# Distance to the site's neighbours and substitution energy of germanium-doped crystals that contain nitrogen

Below you will find 13 germanium-doped crystals that contain nitrogen, together with their distance to the site's neighbours and substitution energy. These numbers were calculated using the unnamed plane-wave code and PBEsol.

| crystal | crystal structure | defect | mean distance to neighbours (Å) | substitution energy (eV) |
|---|---|---|---|---|
| Ti2GaN | P6_3/mmc | Ge-doped, cell of 32 atoms | 2.857 | -0.14 |
| Y3AlN4 | R-3m | Ge-doped, cell of 32 atoms | 2.605 | 6.19 |
| ScInN2 | Cm | Ge-doped, cell of 36 atoms | 2.524 | 3.68 |
| AlGaPN | R3m | Ge-doped, cell of 28 atoms | 2.453 | 1.20 |
| Al2Ga4As5N | Pm | Ge-doped, cell of 24 atoms | 2.428 | 0.77 |
| Sc4Al2GaInN8 | P2/m | Ge-doped, cell of 32 atoms | 2.149 | 3.07 |
| Sc2Al2InN5 | R3m | Ge-doped, cell of 40 atoms | 2.124 | 0.21 |
| GaAgBrN | R3m | Ge-doped, cell of 28 atoms | 1.915 | 1.27 |
| MgGa2SiN4 | I-42m | Ge-doped, cell of 40 atoms | 1.912 | 2.42 |
| AlGa2In3N6 | Cm | Ge-doped, cell of 36 atoms | 1.911 | 1.14 |
| Zn2GaNO2 | Cmc2_1 | Ge-doped, cell of 36 atoms | 1.843 | 1.10 |
| BeSiN2 | Pna2_1 | Ge-doped, cell of 32 atoms | 1.843 | 2.50 |
| Li2PNO2 | Cmc2_1 | Ge-doped, cell of 36 atoms | 1.791 | 4.60 |

Of the crystals in the table, Ge-doped Y3AlN4 has the highest substitution energy, at 6.19 eV, and Ge-doped Ti2GaN has the lowest, at -0.14 eV. If you compare the distance to the site's neighbours with the substitution energy, you will not find any clear pattern here. Two crystals can share nearly the same distance to the site's neighbours and still differ in substitution energy: Ge-doped Sc4Al2GaInN8 has 2.149 Å and 3.07 eV, while Ge-doped Sc2Al2InN5 has 2.124 Å and 0.21 eV. The defect energies are for neutral defects, with atoms exchanged with the pure elements.